# Results for crystals that contain copper: elastic constant C13 and longitudinal speed of sound

This table covers 8 crystals that contain copper. The elastic constant C13 and longitudinal speed of sound shown for each were computed with PBEsol, and the runs were done in the unnamed code.

| crystal | C13 (GPa) | longitudinal speed of sound (km/s) |
|---|---|---|
| CuIr (P4/mmm) | 226 | 4.73 |
| ZrZnCu2Se4 (I-4) | 63 | 3.97 |
| Ti2CuRh (P4/mmm) | 161 | 5.47 |
| AlInCu2O4 (P-3m1) | 112 | 6.08 |
| GaCuO2 (P6_3/mmc) | 108 | 6.31 |
| NiCu2Ag (P4mm) | 157 | 4.79 |
| Al2NiCu (P4/mmm) | 133 | 6.40 |
| Cu2PS4 (I-42m) | 49 | 4.34 |

The longitudinal speed of sound and the elastic constant C13 do not show any clear connection across these crystals. In this table, Al2NiCu has the highest longitudinal speed of sound, at 6.40 km/s, and ZrZnCu2Se4 the lowest, at 3.97 km/s.